Below are 16 crystals that contain indium with their bulk modulus, elastic constant C44 and band gap. The values come from PBE+D3(BJ) calculations run in VASP 6.6.1.

| crystal | structure | bulk modulus (GPa) | C44 (GPa) | band gap (eV) |
|---|---|---|---|---|
| InN | zinc blende | 127.8 | 77 | 0.000 |
| La3In | Cu3Au type | 41.8 | 27 | 0.000 |
| NaInI4 | P3m1 | 21.6 | 6 | 0.000 |
| GaInTeSe | P-3m1 | 27.5 | 10 | 0.000 |
| InSb | zinc blende | 41.6 | 26 | 0.000 |
| InAs | zinc blende | 53.8 | 34 | 0.000 |
| InBi | P4/nmm | 40.6 | 32 | 0.000 |
| InSbSe3 | R3m | 37.9 | 13 | 0.363 |
| AlInTe2 | P-6m2 | 24.7 | 11 | 0.499 |
| In2S3 | P-3m1 | 39.6 | 10 | 0.522 |
| In2SeS | P-3m1 | 28.5 | 9 | 0.564 |
| InP | R-3m | 58.1 | 25 | 0.592 |
| InP | zinc blende | 65.2 | 43 | 0.623 |
| InS | P-6m2 | 29.5 | 11 | 0.748 |
| GaInS2 | P6_3mc | 32.0 | 10 | 0.997 |
| In2PBr | R3m | 21.6 | 4 | 1.154 |

The bulk modulus mostly follows the elastic constant C44. A higher elastic constant C44 usually comes with a higher bulk modulus. Not every crystal fits. InBi has the higher elastic constant C44 (32 GPa, against 25 GPa for InP (R-3m)) but the lower bulk modulus (40.6 GPa, against 58.1 GPa). AlInTe2 and In2S3 form a further exception. For AlInTe2 the elastic constant C44 is 11 GPa and for In2S3 it is 10 GPa, so AlInTe2 has the higher elastic constant C44. Even so, the bulk modulus of AlInTe2, 24.7 GPa, is lower than that of In2S3, 39.6 GPa. Consider InN 127.8 GPa, InP (zinc blende) 65.2 GPa, InAs 53.8 GPa, InSb 41.6 GPa. Each step down the group brings a fall in the bulk modulus.